Table of minimum optical phonon frequency, density and maximum zone-centre phonon frequency without LO shift for crystals of two elements

This table collects calculated minimum optical phonon frequency, density and maximum zone-centre phonon frequency without LO shift for 12 crystals of two elements, obtained with SevenNet-l3i5+D3(BJ) in SevenNet.

| crystal | structure | min. optical phonon at Γ (cm⁻¹) | density (g/cm³) | max. phonon at Γ, no LO shift (cm⁻¹) |
|---|---|---|---|---|
| HgBr2 | Cmc2_1 | 13 | 6.282 | 218 |
| WSe2 | P6_3/mmc | 16 | 9.466 | 311 |
| InSe | P-6m2 | 17 | 5.404 | 213 |
| InS | P-6m2 | 18 | 4.564 | 286 |
| Se3Cl2 | P2_1/c | 24 | 4.117 | 292 |
| ZnS | P6_3mc | 40 | 4.147 | 328 |
| GaAs | wurtzite | 59 | 5.246 | 229 |
| As2S3 | C2/m | 62 | 4.044 | 360 |
| GaP | wurtzite | 81 | 4.138 | 346 |
| SnSe2 | CdI2 type | 113 | 5.845 | 217 |
| Ga2O3 | R3m | 121 | 5.962 | 685 |
| PtS2 | CdI2 type | 241 | 8.115 | 301 |

The values of density span from 9.466 g/cm³ for WSe2 down to 4.044 g/cm³ for As2S3. The table shows no clear relation between the density and the maximum zone-centre phonon frequency without LO shift.